The values of formation energy and degree of spin polarisation near the Fermi level shown here for 11 crystals of space group Pmm2 were obtained from calculations with PBEsol, run in VASP. The mean atomic mass depends only on the formula of a crystal and is therefore not part of the calculated results.

```
crystal	mean atomic mass (u)	formation energy (eV/atom)	degree of spin polarisation (%)
VAuSeO	85.72	-0.68	30
MnNiAs	62.85	-0.22	46
V2Sb2P3Cl3	54.47	-0.22	40
Ti2SnPbO6	51.76	-1.75	13
VAgSeO	63.45	-0.78	59
Sc2TiNbAg4	82.77	0.01	21
TaRuSn2O6	61.54	-1.65	20
CoCu2Pt2Rh	113.18	0.00	36
CoNiRu	72.90	0.11	29
NiPd2Rh	93.61	0.08	13
VCuSeO	52.36	-0.88	61
```

Knowing the degree of spin polarisation near the Fermi level of a crystal in this set says little about its mean atomic mass. Of the crystals in the table, 3 contain selenium. Their mean degree of spin polarisation near the Fermi level is 50 %, against 27 % for the others.